**Worked example: lattice parameter b, band gap, lattice parameter c and mean nearest-neighbour distance of crystals of space group Immm that contain silicon**

The lattice parameter b, band gap, lattice parameter c and mean nearest-neighbour distance of 6 crystals of space group Immm that contain silicon appear in the table that follows. They come from calculations with SCAN, carried out in VASP 6.6.1.

```
crystal     b (Å)  band gap (eV)  c (Å)  mean nearest-neighbour distance (Å)
Nb2NiSi2   5.0419           0.00   7.75                                2.413
Nb2PtSi2   5.1782           0.00   7.78                                2.477
LiSi       5.4806           0.00   6.53                                2.381
Si3SnO8    6.0301           4.49   6.24                                1.797
SiGeSn2O8  6.3491           2.19   6.47                                1.859
SiSn3O8    6.5317           2.20   6.55                                1.898
```

No crystal in the table exceeds the lattice parameter c of Nb2PtSi2, which is 7.78 Å, and none falls below that of Si3SnO8, which is 6.24 Å. The mean nearest-neighbour distance and the lattice parameter c broadly rise together: the crystals with a larger mean nearest-neighbour distance are, for the most part, those with a larger lattice parameter c. Compare LiSi with SiSn3O8: LiSi has the larger mean nearest-neighbour distance, 2.381 Å as against 1.898 Å, and yet its lattice parameter c (6.53 Å) is smaller than that of SiSn3O8 (6.55 Å).